### Notes on mean nearest-neighbour distance, density, maximum zone-centre phonon frequency without LO shift and formation energy of crystals of space group Cm that contain oxygen

Below are the mean nearest-neighbour distance, density, maximum zone-centre phonon frequency without LO shift and formation energy for 11 crystals of space group Cm that contain oxygen. All values are my own calculations, done with SevenNet-l3i5 in SevenNet.

```
crystal     mean nearest-neighbour distance (Å)  density (g/cm³)  max. phonon at Γ, no LO shift (cm⁻¹)  formation energy (eV/atom)
La3LuO6                                    2.29            7.137                                 536.8                       −3.45
Ba2SrTi3O9                                 2.06            5.469                                 754.0                       −3.11
Y2SiGeO7                                   1.80            4.217                                 980.6                       −2.91
La2SiGeO7                                  1.82            4.750                                 931.5                       −2.88
Sc2SiGeO7                                  1.76            3.707                                1037.7                       −2.85
LaTi2BiO6                                  2.05            7.022                                 603.5                       −2.63
ZrNb3O8                                    1.99            4.762                                 778.6                       −2.59
ZrTiPb2O6                                  2.03            7.508                                 679.5                       −2.37
Al2GaInO6                                  1.86            4.967                                 762.7                       −2.31
ZrSnPb2O6                                  2.13            8.045                                 657.6                       −1.91
TaNb2CO2                                   2.19           10.319                                 661.5                       −1.10
```

Of all entries, Sc2SiGeO7 comes out with the highest maximum zone-centre phonon frequency without LO shift (1037.7 cm⁻¹). The lowest maximum zone-centre phonon frequency without LO shift is that of La3LuO6, at 536.8 cm⁻¹. On the whole, the mean nearest-neighbour distance is smaller where the maximum zone-centre phonon frequency without LO shift is higher.

An exception is TaNb2CO2: its maximum zone-centre phonon frequency without LO shift is higher than that of LaTi2BiO6 (661.5 cm⁻¹ against 603.5 cm⁻¹), yet its mean nearest-neighbour distance is larger (2.19 Å against 2.05 Å). In the series Sc2SiGeO7 1037.7 cm⁻¹, Y2SiGeO7 980.6 cm⁻¹, La2SiGeO7 931.5 cm⁻¹, where one element is replaced by the next one down its group, the maximum zone-centre phonon frequency without LO shift decreases each time.